For 9 crystals of three elements, the longitudinal speed of sound, bulk modulus, transverse speed of sound and estimated Vickers hardness were calculated with PBE+D3(BJ) using VASP. The results are collected in the following table.

| crystal | longitudinal speed of sound (km/s) | bulk modulus (GPa) | transverse speed of sound (km/s) | estimated Vickers hardness (GPa) |
|---|---|---|---|---|
| GaBP2 (R3m) | 7.577 | 108.9 | 4.6 | 12.32 |
| Al3As2P (I-4m2) | 6.385 | 78.2 | 3.6 | 6.43 |
| Al4As3P (Cm) | 6.241 | 76.9 | 3.5 | 6.35 |
| Al3SbAs2 (I-4m2) | 5.366 | 65.7 | 3.0 | 5.39 |
| Al2SbAs (P-4m2) | 5.169 | 62.4 | 2.9 | 5.12 |
| Al2SbAs (P3m1) | 5.100 | 61.3 | 2.8 | 4.91 |
| Al4Sb3As (P-43m) | 4.920 | 58.1 | 2.8 | 4.75 |
| Al3GaSb4 (P-43m) | 4.523 | 53.6 | 2.5 | 4.47 |
| AlGa3Sb4 (P-43m) | 4.217 | 52.1 | 2.4 | 4.57 |

- Of the crystals in the table, GaBP2 has the highest estimated Vickers hardness (12.32 GPa) and Al3GaSb4 the lowest (4.47 GPa).
- Crystals with a higher bulk modulus tend to have a higher estimated Vickers hardness as well.
- Al3GaSb4 and AlGa3Sb4 run against this tendency. Al3GaSb4 has the higher bulk modulus of the two (53.6 GPa against 52.1 GPa), yet its estimated Vickers hardness is lower (4.47 GPa against 4.57 GPa).